Crystals of space group I4/mmm, with calculated basal-plane phonon-limited resistivity at 300 K, Drude plasma energy and density

Using the unnamed code and PBEsol, the basal-plane phonon-limited resistivity at 300 K, Drude plasma energy and density were calculated for 12 crystals of space group I4/mmm. The results are tabulated below.

| crystal | basal-plane phonon-limited resistivity at 300 K (μΩ cm) | Drude plasma energy (eV) | density (g/cm³) |
|---|---|---|---|
| Au | 2 | 8.92 | 19.2 |
| Pd3Pt | 11 | 6.73 | 14.6 |
| Hf2Cu | 23 | 3.71 | 12.9 |
| Nb2W | 8 | 7.75 | 12.2 |
| LaAu2Ge2 | 28 | 4.86 | 11.1 |
| Cu2Pd | 2 | 6.57 | 10.4 |
| CuAg2 | 2 | 8.65 | 10.4 |
| ScCu2 | 11 | 4.67 | 6.6 |
| CaPd2Si2 | 21 | 5.28 | 6.0 |
| BaNi2P2 | 25 | 5.10 | 6.0 |
| CaNi2Si2 | 13 | 5.45 | 4.8 |
| Al4Cu | 4 | 9.28 | 3.8 |

The Drude plasma energies and basal-plane phonon-limited resistivities at 300 K broadly run against each other: where the Drude plasma energy is higher, the basal-plane phonon-limited resistivity at 300 K is mostly lower. A case that does not fit is the comparison of CaPd2Si2 (Drude plasma energy 5.28 eV, basal-plane phonon-limited resistivity at 300 K 21 μΩ cm) with ScCu2 (Drude plasma energy 4.67 eV, basal-plane phonon-limited resistivity at 300 K 11 μΩ cm), where the higher Drude plasma energy is accompanied by a higher basal-plane phonon-limited resistivity at 300 K. Another exception concerns Nb2W and Cu2Pd. Although the Drude plasma energy of Nb2W (7.75 eV) is higher than that of Cu2Pd (6.57 eV), the basal-plane phonon-limited resistivity at 300 K of Nb2W (8 μΩ cm) is higher than that of Cu2Pd (2 μΩ cm).